**A table of density and mean nearest-neighbour distance for crystals of space group Cmmm**

The table below lists the density and mean nearest-neighbour distance of 13 crystals of space group Cmmm, all calculated with optB86b-vdW in VASP 6.6.1.

| crystal | density (g/cm³) | mean nearest-neighbour distance (Å) |
|---|---|---|
| LaNiCu4 | 8.228 | 2.56 |
| GaIn3 | 6.990 | 3.08 |
| TiSi | 4.370 | 2.63 |
| Y2MgCdNi | 5.418 | 2.83 |
| Y2MgNiAu | 7.057 | 2.82 |
| TaNb | 12.713 | 2.85 |
| Hf2TaN | 14.253 | 2.20 |
| ZnAl | 4.690 | 2.64 |
| HfTi3O8 | 6.454 | 2.09 |
| In3Pb | 8.263 | 3.31 |
| YOs2ReSi2 | 12.005 | 2.57 |
| Ta2Se5 | 6.373 | 2.51 |
| TiNb | 6.812 | 2.81 |

The table spans mean nearest-neighbour distance values from 2.09 Å for HfTi3O8 up to 3.31 Å for In3Pb. There is no obvious link between mean nearest-neighbour distance and density among these crystals. Despite nearly matching mean nearest-neighbour distance (2.82 Å for Y2MgNiAu, 2.85 Å for TaNb), the two differ clearly in density, with 7.057 g/cm³ and 12.713 g/cm³.